### Point defects in crystals that contain cadmium: maximum gap near the Fermi level and change in volume per atom

Let's start with the table. It has 13 point defects in crystals that contain cadmium, and the maximum gap near the Fermi level and change in volume per atom for each come from calculations with PBEsol in VASP.

```
crystal    crystal structure                      defect  max. gap near the Fermi level (eV)  change in volume (%)
Cd2TeSe               Pmn2_1                       25% I                                0.40                 3.126
ZnCdC2O6                 R-3                    12.5% Ga                                2.90                 2.941
ZrCdO3                   R3c   Y-doped, cell of 30 atoms                                2.60                 1.982
ZnCd2Te3               I-4m2  Al-doped, cell of 30 atoms                                0.70                 1.438
CsCdF3      cubic perovskite  In-doped, cell of 40 atoms                                2.83                 0.903
ZnCdO2                   R3m                      25% Sn                                0.43                 0.678
AlInCdO4                 R3m   N-doped, cell of 28 atoms                                0.23                 0.289
CdTe                wurtzite  Al-doped, cell of 36 atoms                                0.68                 0.022
MgZn2CdS4               P3m1                     6.25% P                                1.15                −0.079
ZnCdSeS                 Pmm2  Al-doped, cell of 32 atoms                                0.93                −0.097
ZnCd4Te5                 R3m  Sb-doped, cell of 30 atoms                                0.41                −0.253
CdS              zinc blende  Ti-doped, cell of 32 atoms                                1.21                −0.515
Zn3Cd2S5                 R3m   B-doped, cell of 30 atoms                                1.01                −1.782
```

Maximum gap near the Fermi level and change in volume per atom don't seem to be connected in any clear way for these crystals. The maximum gap near the Fermi level spans from 0.23 eV for N-doped AlInCdO4 up to 2.90 eV for ZnCdC2O6 with 12.5% Ga.